**Worked example: surface energy, mean nearest-neighbour distance, work function and density of states near the Fermi level of films with (100) faces**

This exercise uses 13 films with (100) faces. Their surface energy, mean nearest-neighbour distance, work function and density of states near the Fermi level come from calculations with PBE in GPAW 26.7.0.

\begin{tabular}{lrrrrrr}
\hline
crystal & crystal structure & film & surface energy (J/m²) & mean nearest-neighbour distance (Å) & work function (eV) & DOS within 0.2 eV of the Fermi level (states/eV per atom) \\
\hline
CoGe(100) & C2/m & 5.8 Å & 1.7 & 2.368 & 4.43 & 0.9 \\
VCoCu(100) & I4mm & 7.5 Å & 2.5 & 2.385 & 4.16 & 1.1 \\
LiBe2GePb(100) & P4/nmm & 7.9 Å & 0.4 & 2.397 & 3.70 & 0.2 \\
LiFeAs(100) & P4/nmm & 7.6 Å & 1.1 & 2.422 & 4.11 & 0.6 \\
WMoSi4(100) & P4/nmm & 4.8 Å & 2.6 & 2.554 & 4.84 & 0.9 \\
LaIr2As2(100) & P4/nmm & 8.7 Å & 0.9 & 2.592 & 3.96 & 0.5 \\
WSiGe(100) & I4mm & 9.9 Å & 2.2 & 2.610 & 4.82 & 0.6 \\
ScTaGa2Si2(100) & C2 & 4.5 Å & 1.2 & 2.623 & 4.17 & 0.8 \\
WGe2(100) & I4/mmm & 6.7 Å & 1.9 & 2.646 & 4.76 & 0.8 \\
Cu2AuSn(100) & Ama2 & 6.7 Å & 0.8 & 2.668 & 4.51 & 0.5 \\
Li9Al4(100) & P-1 & 8.7 Å & 0.9 & 2.687 & 3.53 & 0.4 \\
GaSn(100) & I-4m2 & 13.9 Å & 0.3 & 2.879 & 4.11 & 0.4 \\
LuZrSb(100) & I4/mmm & 6.4 Å & 1.3 & 3.039 & 3.56 & 1.2 \\
\hline
\end{tabular}

The surface energy and the density of states near the Fermi level mostly rise together. A crystal with a higher surface energy usually has a higher density of states near the Fermi level. WSiGe(100) has a higher surface energy than LuZrSb(100) (2.2 J/m² against 1.3 J/m²). Yet its density of states near the Fermi level is lower: 0.6 states/eV per atom against 1.2 states/eV per atom. The density of states near the Fermi level ranges from 0.2 states/eV per atom for LiBe2GePb(100) to 1.2 states/eV per atom for LuZrSb(100).